### Table of calculated volume per atom, band gap, shear modulus and Fermi velocity: crystals with the zinc-blende structure

The table below lists the volume per atom, band gap, shear modulus and Fermi velocity of 7 crystals with the zinc-blende structure. All values were calculated with PBEsol in GPAW 26.7.0.

| crystal | volume per atom (Å³) | band gap (eV) | shear modulus (GPa) | mean Fermi velocity (×10⁵ m/s) |
|---|---|---|---|---|
| NbC | 13.76 | 0.000 | 67.4 | 5.382 |
| CuO | 11.18 | 0.000 | 16.9 | 2.812 |
| AuS | 21.87 | 0.000 | 6.8 | 5.549 |
| TaC | 13.77 | 0.000 | 81.7 | 6.931 |
| TiN | 11.83 | 0.000 | 84.8 | 5.129 |
| NiSe | 18.09 | 0.000 | 11.2 | 5.465 |
| YSe | 31.33 | 0.000 | 6.6 | 5.317 |

In most cases, a higher shear modulus goes together with a smaller volume per atom. One exception: TaC has a higher shear modulus than CuO (81.7 GPa against 16.9 GPa), while the volume per atom of TaC is larger (13.77 Å³ against 11.18 Å³). The shear modulus ranges from 6.6 GPa for YSe to 84.8 GPa for TiN.